## Table of density of states near the Fermi level, net spin moment per atom and work function for films that contain zinc

The table lists the density of states near the Fermi level, net spin moment per atom and work function of 6 films that contain zinc, as calculated with LDA in SIESTA. The geometries were taken from an earlier relaxation with PBEsol.

```
crystal          crystal structure                     film  DOS within 0.2 eV of the Fermi level (states/eV per atom)  net moment per atom (μB)  work function (eV)
Zn2Co3Pt15(111)                  –  11 Å, Zn at the surface                                                       1.37                       0.4               5.437
ZnCoSO(11-20)                 P3m1                    3.4 Å                                                       0.99                       0.7               4.968
MnZn2Au(110)                P4/mmm                    7.8 Å                                                       0.59                       0.8               4.601
CaMnZn2(100)                P4/nmm                    4.0 Å                                                       0.71                       0.8               1.970
ZnCrFeCo(110)                F-43m                    6.1 Å                                                       1.17                       1.4               4.423
Mn2ZnAl(110)                P4/mmm                    3.8 Å                                                       1.16                       1.6               4.275
```

Crystals with a larger net spin moment per atom tend to have a smaller work function. The tendency is not followed by ZnCrFeCo(110) and CaMnZn2(100). Although the net spin moment per atom of ZnCrFeCo(110) is larger (1.4 μB against 0.8 μB), its work function is larger than that of CaMnZn2(100) (4.423 eV against 1.970 eV). Values of net spin moment per atom extend from 0.4 μB, calculated for Zn2Co3Pt15(111), up to 1.6 μB, calculated for Mn2ZnAl(110).